### Calculated density and band gap across crystals of two elements

We compute the density and band gap of 9 crystals of two elements with r2SCAN+rVV10, using the unnamed code, and collect the results in the table. Unlike the other columns, the mean atomic mass depends only on the formula.

| crystal | density (g/cm³) | mean atomic mass (u) | band gap (eV) |
|---|---|---|---|
| CdSe (wurtzite) | 5.6 | 95.7 | 1.09 |
| HF (rock salt) | 3.3 | 10.0 | 3.74 |
| InAs (zinc blende) | 5.6 | 94.9 | 0.13 |
| InSe (P6_3/mmc) | 5.4 | 96.9 | 0.85 |
| MgI2 (CdI2 type) | 4.5 | 92.7 | 4.09 |
| Zr3O (P6_322) | 6.8 | 72.4 | 0.00 |
| SrO (NiAs type) | 5.1 | 51.8 | 3.52 |
| Ta2N (P-3m1) | 15.7 | 125.3 | 0.00 |
| LiF (rock salt) | 2.7 | 13.0 | 10.39 |

Ta2N shows the highest density in the table (15.7 g/cm³), while LiF shows the lowest (2.7 g/cm³). A larger band gap tends to go with a lower density in this set. An exception is CdSe, whose band gap of 1.09 eV is larger than that of InSe (0.85 eV), while its density, 5.6 g/cm³, is higher than that of InSe, 5.4 g/cm³.